### Crystals that contain tellurium: volume per atom and formation energy

For 9 crystals that contain tellurium I computed the volume per atom and formation energy with PBEsol in VASP 6.6.1, and the results are collected in the table below.

\begin{tabular}{lrrr}
\hline
crystal & structure & volume per atom (Å³) & formation energy (eV/atom) \\
\hline
HgZnTe2 & R3m & 31.2 & -0.25 \\
Hg4Te3Se & R3m & 33.2 & -0.15 \\
Hg2Pb2Te3Se & Fmm2 & 38.5 & -0.11 \\
Hg8Te7Se & Pmm2 & 33.9 & -0.15 \\
Cd2TeSe & Pmn2\_1 & 31.1 & -0.45 \\
Tl8Te3SeS4 & Cmm2 & 28.1 & -0.18 \\
LiVTe2 & R-3m & 22.6 & -0.50 \\
MgTeO4 & Cmcm & 13.3 & -1.53 \\
Zn3CdTe4 & Amm2 & 29.5 & -0.38 \\
\hline
\end{tabular}

Looking at the volume per atom, the extremes are Hg2Pb2Te3Se at 38.5 Å³ and MgTeO4 at 13.3 Å³. As a rough rule in this table, the formation energy is higher for crystals whose volume per atom is larger, although not every pair follows it. The trend breaks for Cd2TeSe relative to Tl8Te3SeS4, where a larger volume per atom (31.1 Å³ rather than 28.1 Å³) comes with a formation energy that is lower, namely -0.45 eV/atom rather than -0.18 eV/atom. Averaged over the 4 entries that contain mercury, the volume per atom is 34.2 Å³, while the remaining crystals average 24.9 Å³.